Surface energy, minimum direct gap, electron affinity and mean nearest-neighbour distance for a set of films with (001) faces

For each of 21 films with (001) faces the table gives surface energy, minimum direct gap, electron affinity and mean nearest-neighbour distance from PBEsol calculations run in VASP.

| crystal | crystal structure | film | surface energy (J/m²) | minimum direct gap (eV) | electron affinity (eV) | mean nearest-neighbour distance (Å) |
|---|---|---|---|---|---|---|
| MgF2(001) | Pa-3 | 4.9 Å | 0.790 | 5.8 | 2.5 | 1.921 |
| La2SO6(001) | C2/c | 4.0 Å | 0.754 | 4.2 | 1.1 | 1.806 |
| LaNbO4(001) | I4_1/a | 5.8 Å | 0.698 | 4.2 | 2.6 | 1.940 |
| CsSrBr3(001) | Pnma | 8.1 Å | 0.206 | 4.2 | 2.2 | 3.055 |
| ZnF2(001) | rutile | 6.3 Å | 0.656 | 3.9 | 4.3 | 1.926 |
| ZrHfO4(001) | P2/c | 5.3 Å | 1.285 | 3.8 | 2.2 | 2.047 |
| MgO(001) | rock salt | 12.6 Å | 1.026 | 3.7 | 1.6 | 2.099 |
| SiN2(001) | Pa-3 | 8.9 Å | 2.529 | 3.4 | 2.6 | 1.593 |
| SiGeO4(001) | P2_1/c | 7.0 Å | 1.802 | 2.9 | 4.3 | 1.704 |
| TiGeO4(001) | P-42_1m | 5.9 Å | 1.080 | 2.9 | 5.1 | 1.791 |
| MgZnO2(001) | I4_1/amd | 8.5 Å | 0.861 | 2.8 | 3.2 | 2.103 |
| HfSnO4(001) | P2_1/c | 5.3 Å | 1.401 | 2.5 | 4.4 | 1.970 |
| AgReO4(001) | I4_1/a | 5.7 Å | 0.204 | 1.9 | 5.3 | 1.859 |
| In2O3(001) | C2/c | 7.9 Å | 0.880 | 1.4 | 5.0 | 2.032 |
| NaSb(001) | P2_1/c | 5.5 Å | 0.231 | 1.2 | 2.5 | 3.014 |
| SnSO(001) | P2_13 | 11.5 Å | 0.729 | 1.0 | 5.2 | 2.167 |
| SnO2(001) | Pbcn | 5.3 Å | 1.412 | 1.0 | 6.4 | 2.007 |
| Pb4TeSe2S(001) | C2/m | 21.3 Å | 0.489 | 0.6 | 4.6 | 2.901 |
| RuSe2(001) | Pa-3 | 9.0 Å | 1.193 | 0.6 | 4.4 | 2.388 |
| PdPtSe4(001) | P2_1/c | 8.9 Å | 0.594 | 0.5 | 4.5 | 2.383 |
| Sb3N5(001) | Cmcm | 10.4 Å | 1.677 | 0.3 | 5.5 | 2.036 |

Crystals with a larger electron affinity tend to have a smaller minimum direct gap. The tendency fails for TiGeO4(001) compared with NaSb(001). Its electron affinity is larger (5.1 eV against 2.5 eV), but its minimum direct gap is larger (2.9 eV against 1.2 eV). If the table is split, the 3 crystals that contain selenium come to a mean minimum direct gap of 0.6 eV, the rest to 2.8 eV. The minimum direct gap ranges from 0.3 eV for Sb3N5(001) to 5.8 eV for MgF2(001).